We begin with a table of 11 crystals that contain nitrogen, giving the elastic constant C33, elastic constant C44 and longitudinal speed of sound of each as calculated with MACE-MPA-0 in the program MACE.

```
crystal     structure  C33 (GPa)  C44 (GPa)  longitudinal speed of sound (km/s)
AlInC3N6          R3c     353.19      27.16                                7.12
V2InN        P6_3/mmc     266.12      33.58                                4.92
Al5GaAs3N3       P3m1     207.30      39.62                                6.16
InN          wurtzite     183.25      49.40                                5.25
HfCrN2          P-3m1     385.66      55.68                                5.07
ZrHfVN3          I4mm     412.95      88.50                                6.65
Sc2AlGa2N5       R-3m     457.54      99.09                                8.28
ZrHf2WN4         P3m1     398.58     125.10                                5.77
HfTi5N6         P-6m2     550.24     132.36                                8.38
TiVN2           P-3m1     487.75     134.58                                9.27
TaMo3N4         P-6m2     780.58     160.70                                7.73
```

The elastic constant C33 and the longitudinal speed of sound broadly rise together: the crystals with a higher elastic constant C33 are, for the most part, those with a higher longitudinal speed of sound. This does not hold for every pair. Although the elastic constant C33 of HfCrN2 (385.66 GPa) is higher than that of Al5GaAs3N3 (207.30 GPa), the longitudinal speed of sound of HfCrN2 is lower: 5.07 km/s against 6.16 km/s. The 3 crystals that contain indium have a mean longitudinal speed of sound of 5.76 km/s, while the others average 7.16 km/s.